Calculated densities of states near the Fermi level for crystals that contain phosphorus

I ran rSCAN calculations in VASP for 6 crystals that contain phosphorus, and the table collects the resulting densities of states near the Fermi level. All structures used here come from an earlier relaxation with rev-vdW-DF2. Keep in mind that the average atomic mass is simply worked out from the formula and involves no calculation of the crystal.

\begin{tabular}{lrrr}
\hline
crystal & structure & DOS within 0.2 eV of the Fermi level (states/eV per atom) & mean atomic mass (u) \\
\hline
Al2B2PN3 & Pmm2 & 0.153 & 19 \\
Ga2B2PN3 & Pmm2 & 0.192 & 29 \\
In2B2PN3 & Pmm2 & 0.386 & 41 \\
WPCl & P-6m2 & 0.625 & 83 \\
CoNiPI & P3m1 & 0.675 & 69 \\
NbPI & P-6m2 & 0.885 & 84 \\
\hline
\end{tabular}

On the whole, the density of states near the Fermi level rises along with the mean atomic mass: where the mean atomic mass is higher, the density of states near the Fermi level is usually higher too. WPCl and CoNiPI are a case where the trend breaks. Although WPCl has the higher mean atomic mass, at 83 u versus 69 u, its density of states near the Fermi level is lower, at 0.625 states/eV per atom versus 0.675 states/eV per atom. One caveat: whether all of these crystals can be made is not something this kind of calculation answers, and some exist only on paper.